Computed minimum direct gap and formation energy for crystals of space group Cc

The minimum direct gap and formation energy shown here for 14 crystals of space group Cc come from PBEsol calculations run in Quantum ESPRESSO 7.5. The mean atomic mass column comes straight from the chemical formula, not from the calculations.

```
crystal   minimum direct gap (eV)  mean atomic mass (u)  formation energy (eV/atom)
NbCuO3                      1.225                 40.89                      -1.960
MgZn2O3                     1.564                 33.84                      -1.866
BaSeS                       1.000                 82.79                      -1.426
GaAl3N4                     3.176                 25.84                      -1.272
BaBrClO6                    4.125                 38.74                      -0.855
Zn4SiS6                     1.599                 43.81                      -0.722
Zn4GeS6                     1.254                 47.86                      -0.604
Zn4SnS6                     1.177                 52.05                      -0.520
Ga3AsP2                     1.322                 57.67                      -0.374
GaAgTeSe                    0.219                 96.04                      -0.302
Ag2GeS3                     0.295                 64.09                      -0.235
In3AsP2                     0.226                 80.22                      -0.202
Au2GeS3                     0.273                 93.79                      -0.074
GaB2Sb3                     0.804                 76.10                       0.289
```

At 0.289 eV/atom, the formation energy of GaB2Sb3 is the highest formation energy here. The lowest formation energy is that of NbCuO3, at -1.960 eV/atom. Crystals with a higher formation energy tend to have a higher mean atomic mass as well. Zn4SnS6 and BaSeS go against the trend. With -0.520 eV/atom against -1.426 eV/atom, Zn4SnS6 has the higher formation energy, yet its mean atomic mass of 52.05 u is lower than the 82.79 u of BaSeS. The mean formation energy is -1.560 eV/atom across the 3 crystals that contain oxygen, compared with -0.495 eV/atom across the others.